The table below lists defect formation energy, outward shift of the neighbours and maximum shift of a host atom for 7 point defects in crystals that contain carbon, all calculated with PET-OMAD-S in UPET 0.3.1.

| crystal | crystal structure | defect | defect formation energy (eV) | mean outward shift of neighbours (Å) | max. shift of a host atom (Å) |
|---|---|---|---|---|---|
| NbMoC2 | Pmm2 | C vacancy (next to 4 Mo and 2 Nb), cell of 31 atoms | 1.37 | 0.038 | 0.045 |
| Zr2CS | P6_3/mmc | S vacancy, cell of 31 atoms | 4.06 | 0.004 | 0.035 |
| Ti3NbCN3 | R3m | Ti-on-Nb antisite, cell of 32 atoms | −1.11 | −0.037 | 0.041 |
| Si3Ge7C4 | R3m | Ge-on-Si antisite (next to 3 Ge and 1 Si), cell of 42 atoms | 0.17 | 0.042 | 0.047 |
| TaNbCN | R3m | Nb vacancy, cell of 27 atoms | 2.50 | 0.018 | 0.099 |
| Zr2InC | P6_3/mmc | C vacancy, cell of 31 atoms | 3.11 | 0.059 | 0.062 |
| TiSiC2 | P6_3mc | Si-on-C antisite (next to 3 Si and 1 Ti), cell of 32 atoms | 1.99 | 0.332 | 0.701 |

If you compare crystals two at a time, the one with the larger maximum shift of a host atom mostly also has the larger outward shift of the neighbours. The tendency does not hold for the Nb vacancy in TaNbCN and the Ge-on-Si antisite in Si3Ge7C4. The maximum shift of a host atom is 0.099 Å for the Nb vacancy in TaNbCN and 0.047 Å for the Ge-on-Si antisite in Si3Ge7C4, while the outward shift of the neighbours is 0.018 Å and 0.042 Å respectively, so the outward shift of the neighbours of the Nb vacancy in TaNbCN is smaller. At one end of the maximum shift of a host atom range we find the Si-on-C antisite in TiSiC2 with 0.701 Å, and at the other end the S vacancy in Zr2CS with 0.035 Å.

Defect energies here are for neutral defects, with atoms taken from or given to the pure elements.